The table lists effective hole mass, formation energy and minimum direct gap for 8 crystals of space group Cm that contain tellurium, calculated with r2SCAN+rVV10 in VASP. The column for mean atomic mass is derived from the composition alone.

```
crystal	hole mass (mₑ)	formation energy (eV/atom)	mean atomic mass (u)	minimum direct gap (eV)
Sn8TeSe7	0.37	-0.4406	101.88	1.129
Mg4Te3S	0.55	-1.1542	64.01	2.415
W2Mo2TeSe7	0.98	-0.6098	103.33	1.284
WMoTeSe3	1.01	-0.5433	107.38	1.209
W3Te5Se	1.21	-0.1541	140.94	1.127
W2Mo2Te5Se2S	1.30	-0.3860	115.63	1.030
WMoTe4	1.36	-0.1883	131.70	1.138
Mo2Te3S	1.53	-0.4613	101.13	1.082
```

The largest value of minimum direct gap is found for Mg4Te3S, the smallest for W2Mo2Te5Se2S. The two values are 2.415 eV and 1.030 eV. A larger minimum direct gap is mostly accompanied by a lower formation energy. WMoTe4 and Mo2Te3S deviate from this tendency. WMoTe4 has the larger minimum direct gap of the two (1.138 eV against 1.082 eV), yet its formation energy is higher than that of Mo2Te3S (-0.1883 eV/atom against -0.4613 eV/atom). Mean minimum direct gap: 1.149 eV for the 5 crystals that contain molybdenum, 1.557 eV for the remaining crystals. Whether each of these crystals can actually be made is not determined by such calculations. Some are known only on paper.